# Computed values of work function and density of states near the Fermi level for films that contain nitrogen

For 18 films that contain nitrogen, the table gives the work function and density of states near the Fermi level as calculated with r2SCAN in the unnamed plane-wave code. The geometries come from an earlier relaxation with PBEsol.

| crystal | crystal structure | film | work function (eV) | DOS within 0.2 eV of the Fermi level (states/eV per atom) |
|---|---|---|---|---|
| ZrN(10-10) | NiAs type | 11.0 Å | 3.61 | 0.378 |
| ZrHfTiN3(010) | Imm2 | 8.9 Å | 2.16 | 0.445 |
| Ti3Cr2N5(100) | C2/m | 17.0 Å | 3.74 | 0.297 |
| HfTi3N4(010) | C2/m | 7.6 Å | 3.03 | 0.509 |
| Ta2Nb3CN4(110) | I4/mmm | 6.6 Å | 3.03 | 0.558 |
| TiMo3N2(010) | Imm2 | 4.2 Å | 3.85 | 0.639 |
| Nb2N(10-10) | P-31m | 4.6 Å | 3.52 | 0.676 |
| GaIn2AsN2(010) | Imm2 | 7.5 Å | 4.16 | 0.172 |
| Nb2AlN3(100) | C2/m | 14.0 Å | 3.56 | 0.314 |
| ZrNbN2(11-20) | P-6m2 | 4.6 Å | 3.81 | 0.730 |
| Nb4CrN5(001) | I4/mmm | 11.0 Å | 3.13 | 0.404 |
| Ta2N(10-10) | P-31m | 13.7 Å | 4.15 | 0.516 |
| Ti4C3N(11-20) | R-3m | 4.5 Å | 3.90 | 0.450 |
| Ti5NbN6(100) | C2/m | 13.5 Å | 3.18 | 0.382 |
| Nb5CN4(110) | I4/m | 9.9 Å | 3.09 | 0.411 |
| ZrTi2NbN4(11-20) | R3m | 4.6 Å | 3.19 | 0.574 |
| ZrHfTi2N2(100) | Cmmm | 10.4 Å | 3.63 | 0.570 |
| Hf4TiN5(110) | I4/mmm | 8.9 Å | 2.04 | 0.436 |

The table shows no clear relation between work function and density of states near the Fermi level. Of the crystals in the table, ZrNbN2(11-20) has the highest density of states near the Fermi level, 0.730 states/eV per atom, and GaIn2AsN2(010) the lowest density of states near the Fermi level, 0.172 states/eV per atom. A nearly equal work function, 3.74 eV for Ti3Cr2N5(100) and 3.81 eV for ZrNbN2(11-20), does not mean a similar density of states near the Fermi level. The values are 0.297 states/eV per atom and 0.730 states/eV per atom.